Point defects in crystals that contain arsenic: outward shift of the neighbours, maximum shift of a host atom and defect formation energy

This entry collects the outward shift of the neighbours, maximum shift of a host atom and defect formation energy of 12 point defects in crystals that contain arsenic. All values come from PBEsol calculations run in the unnamed code.

| crystal | crystal structure | defect | mean outward shift of neighbours (Å) | max. shift of a host atom (Å) | defect formation energy (eV) |
|---|---|---|---|---|---|
| Zn3CdAs8 | C222 | Cd-on-Zn antisite (site 2 of 2), cell of 24 atoms | 0.12 | 0.1 | 0.163 |
| In3AsP2 | Imm2 | As-on-P antisite, cell of 30 atoms | 0.06 | 0.1 | 0.047 |
| Al5GaAs3P3 | P3m1 | As-on-P antisite (site 3 of 3), cell of 48 atoms | 0.05 | 0.1 | 0.274 |
| ZrPdAs | P-62m | Pd-on-Zr antisite, cell of 27 atoms | 0.00 | 0.1 | 1.382 |
| AlGaIn2SbAs3 | Pm | As-on-In antisite (next to 2 As and 2 Sb), cell of 32 atoms | -0.02 | 0.1 | 1.123 |
| GaInAsP | Pmm2 | P vacancy (next to 4 Ga), cell of 23 atoms | -0.09 | 1.0 | 2.687 |
| Ga3In4AsP6 | Cm | P-on-In antisite (site 3 of 4), cell of 28 atoms | -0.12 | 0.3 | 2.068 |
| Zn3CrAs2Cl2 | Cmm2 | As vacancy, cell of 31 atoms | -0.13 | 0.8 | 1.610 |
| GaInAs2 | P3m1 | Ga-on-In antisite, cell of 36 atoms | -0.13 | 0.1 | -0.299 |
| Al5As3P2 | R3m | P vacancy (site 2 of 2), cell of 39 atoms | -0.18 | 0.5 | 3.852 |
| Al4As3P | Amm2 | Al vacancy (next to 4 As), cell of 63 atoms | -0.27 | 0.3 | 4.063 |
| AlIn4As2P3 | R3m | P vacancy (next to 1 Al and 3 In), cell of 29 atoms | -0.27 | 0.4 | 2.564 |

There is a broad tendency for the defect formation energy to move opposite to the outward shift of the neighbours, so that a larger outward shift of the neighbours mostly comes with a lower defect formation energy. Not every pair follows it, however. For the Pd-on-Zr antisite in ZrPdAs the outward shift of the neighbours is 0.00 Å and for the Ga-on-In antisite in GaInAs2 it is -0.13 Å, so the Pd-on-Zr antisite in ZrPdAs has the larger outward shift of the neighbours, but its defect formation energy of 1.382 eV is higher than the -0.299 eV found for the Ga-on-In antisite in GaInAs2.

Defects here carry no charge, and their energies are taken relative to the pure elements with which atoms are exchanged.